This memo reports density and Poisson's ratio for 8 crystals of two elements. All values come from PBEsol calculations in the unnamed code.

| crystal | structure | density (g/cm³) | Poisson's ratio |
|---|---|---|---|
| LaN | rock salt | 7.011 | 0.27 |
| ZnFe3 | Cu3Au type | 8.460 | 0.32 |
| Th2Al | I4/mcm | 10.051 | 0.32 |
| Mg3Sc | Cu3Au type | 2.177 | 0.33 |
| Ni5Sn | R32 | 9.702 | 0.34 |
| PdPt3 | Cu3Au type | 19.304 | 0.38 |
| SnSe2 | Pbca | 5.413 | 0.45 |
| ZrV2 | cubic Laves | 6.713 | 0.46 |

The Poisson's ratio ranges from 0.27 for LaN up to 0.46 for ZrV2. We see no clear trend linking the density to the Poisson's ratio in these data.